# Table of band gaps for crystals that contain barium

Listed below are the band gaps of 10 crystals that contain barium. The numbers come from calculations with PBE as the method and Quantum ESPRESSO 7.5 as the code. Lattice and atomic positions were taken from an earlier relaxation carried out with PBEsol. Mean atomic masses were worked out from the formulas and do not depend on the method of calculation.

```
crystal	structure	band gap (eV)	mean atomic mass (u)
BaPd2SbP	P4mm	0.0	100.6
Ba2VBiO6	I4/m	0.9	63.1
Ba2AgIO6	Fm-3m	0.0	60.5
Ba2TiSnO6	P4/mmm	1.9	53.7
BaSrSnPbO6	F-43m	0.0	64.7
Ba2SrSn3O9	P4/mmm	1.1	57.5
BaLu2Ta	P-6m2	0.0	167.1
BaSrNiBiO6	F-43m	0.0	58.9
BaSr2PbHF7	Pm	4.0	54.5
Ba3Nb2SnO9	P-3m1	1.2	57.4
```

With a mean atomic mass of 53.7 u for Ba2TiSnO6 and 54.5 u for BaSr2PbHF7, the two crystals are almost alike in this respect, yet their band gap differs markedly, 1.9 eV compared with 4.0 eV. In most pairs of crystals, the one with the higher mean atomic mass has the smaller band gap. The mean atomic mass of Ba2VBiO6 is higher than that of BaSrNiBiO6, 63.1 u compared with 58.9 u, and still its band gap is larger: 0.9 eV for Ba2VBiO6, 0.0 eV for BaSrNiBiO6.